Sheets that contain sulfur: energy above the bulk, band gap and electron affinity

Below are the energy above the bulk, band gap and electron affinity of 10 sheets that contain sulfur. Each value comes from an optB88-vdW calculation carried out in CP2K.

```
crystal	form	energy above the bulk (J/m²)	band gap (eV)	electron affinity (eV)
Ge2SeS	single layer	0.53	1.609	3.535
W2Se3S	2 layers	0.42	1.230	3.766
WS2	2 layers	0.46	1.416	4.106
Mo2SeS3	2 layers	0.42	1.035	4.216
PtSeS	4 layers	0.57	0.332	5.219
HfS2	3 layers	0.47	1.300	5.413
Zr2PtSnS8	single layer	0.43	0.907	5.658
ZrHfS4	3 layers	0.42	1.092	5.696
Hf2SnS6	2 layers	0.39	0.951	5.997
ZrSnS4	single layer	0.41	0.184	6.612
```

On the whole, the band gap is smaller where the electron affinity is larger, although the rule is not strict. Not every pair fits, however. Compared with PtSeS, ZrHfS4 has the larger electron affinity, 5.696 eV against 5.219 eV, and still its band gap of 1.092 eV is larger than the 0.332 eV of PtSeS. Among these crystals, ZrSnS4 has the smallest band gap, 0.184 eV, and Ge2SeS the largest, 1.609 eV.